This table holds densities of states near the Fermi level for 13 crystals that contain zirconium. The calculations used optB88-vdW as implemented in Quantum ESPRESSO. The structures were relaxed beforehand with PBEsol. The mean atomic mass is not a calculated result. It follows from the formula.

| crystal | DOS within 0.2 eV of the Fermi level (states/eV per atom) | mean atomic mass (u) |
|---|---|---|
| Zr2TiN3 (Immm) | 0.40 | 45.4 |
| Zr3TiN4 (R-3m) | 0.33 | 47.2 |
| ZrN (NiAs type) | 0.26 | 52.6 |
| Zr2Mo3N5 (P-6m2) | 0.43 | 54.0 |
| Zr5Al2C3 (R-3m) | 0.29 | 54.6 |
| Zr2HfN3 (Immm) | 0.32 | 67.2 |
| Zr2HfTiN2 (Amm2) | 0.51 | 72.8 |
| Zr2HfRuN2 (Amm2) | 0.68 | 81.7 |
| Zr2Hf2N3 (R3m) | 0.63 | 83.1 |
| ZrAg (R-3m) | 1.01 | 99.5 |
| ZrAg (P4/nmm) | 0.56 | 99.5 |
| ZrAg (CsCl type) | 1.48 | 99.5 |
| ZrAg (P4/mmm) | 0.94 | 99.5 |

A higher density of states near the Fermi level tends to go with a higher mean atomic mass. The trend fails for Zr2TiN3 and Zr5Al2C3. Zr2TiN3 has the higher density of states near the Fermi level of the two, 0.40 states/eV per atom against 0.29 states/eV per atom. Still, its mean atomic mass is lower, at 45.4 u against 54.6 u. In density of states near the Fermi level, ZrN sits at the bottom with 0.26 states/eV per atom. ZrAg (CsCl type) sits at the top with 1.48 states/eV per atom.